Calculated band gaps for crystals of three elements

Using VASP 6.6.1 with mBJ, band gaps were calculated for 7 crystals of three elements. The table gives the results. Geometries come from an earlier relaxation with PBE. Unlike the other columns, the mean atomic mass needs no calculation, only the formula.

```json
[
  {"crystal": "Ge2PbTe3", "structure": "P-3m1", "band gap (eV)": 0.709, "mean atomic mass (u)": 123},
  {"crystal": "Cd4HgTe5", "structure": "Imm2", "band gap (eV)": 1.214, "mean atomic mass (u)": 129},
  {"crystal": "Lu2Sc3N5", "structure": "Immm", "band gap (eV)": 1.215, "mean atomic mass (u)": 55},
  {"crystal": "Sr4P2O", "structure": "I4/mmm", "band gap (eV)": 2.008, "mean atomic mass (u)": 61},
  {"crystal": "ZrSO", "structure": "P2_13", "band gap (eV)": 3.225, "mean atomic mass (u)": 46},
  {"crystal": "YAlO3", "structure": "P6_3/mmc", "band gap (eV)": 5.549, "mean atomic mass (u)": 33},
  {"crystal": "LuAlO3", "structure": "I4/mcm", "band gap (eV)": 6.107, "mean atomic mass (u)": 50}
]
```

Broadly, where the mean atomic mass is higher, the band gap is smaller. Not every pair fits. Cd4HgTe5 has 129 u for the mean atomic mass and Ge2PbTe3 has 123 u, but the band gap of Cd4HgTe5 (1.214 eV) is larger than that of Ge2PbTe3 (0.709 eV). The band gap ranges from 0.709 eV for Ge2PbTe3 to 6.107 eV for LuAlO3.